Computed volume per atom and density for crystals that contain zirconium

I ran PET-MAD-S 1.6 calculations in UPET for 13 crystals that contain zirconium, and the table below gives the volume per atom and density that came out of them. I included the mean atomic mass, though it comes from the formula alone and not from the calculations.

```
crystal,structure,mean atomic mass (u),volume per atom (Å³),density (g/cm³)
ZrB12,Fm-3m,17,7.794,3.621
Li2ZrO3,C2/c,26,10.143,4.178
CaZrF6,Fm-3m,31,19.433,2.620
Zr2HfTiO8,I-42m,45,11.000,6.753
Zr5HfN6,C2/m,60,12.079,8.233
Zr2HfSnS8,I-4,61,21.000,4.851
ZrTi2Pb3O9,Pmm2,64,13.523,7.798
Zr2Ti3,Cm,65,19.962,5.425
ZrBrCl,P4/nmm,69,22.933,4.986
Zr2Ni,I4/mcm,80,18.543,7.198
Zr4HfSe10,R-3m,89,22.349,6.603
Zr2Hf3W3C4,P3m1,110,14.800,12.319
ZrPtGe,P4/nmm,120,21.031,9.447
```

The volume per atom ranges from 7.794 Å³ for ZrB12 up to 22.933 Å³ for ZrBrCl. The volume per atom and the mean atomic mass broadly go together here, so that a larger volume per atom usually comes with a higher mean atomic mass. Zr2HfSnS8 and Zr2Hf3W3C4 go against the trend. With a volume per atom of 21.000 Å³, Zr2HfSnS8 lies above Zr2Hf3W3C4 at 14.800 Å³, while its mean atomic mass is lower, at 61 u against 110 u. A further case is CaZrF6 set against ZrTi2Pb3O9. Even though the volume per atom of CaZrF6 (19.433 Å³) is larger than that of ZrTi2Pb3O9 (13.523 Å³), its mean atomic mass is lower, at 31 u compared with 64 u for ZrTi2Pb3O9. The mean volume per atom is 11.555 Å³ for the 3 crystals that contain oxygen and 17.992 Å³ for all the others.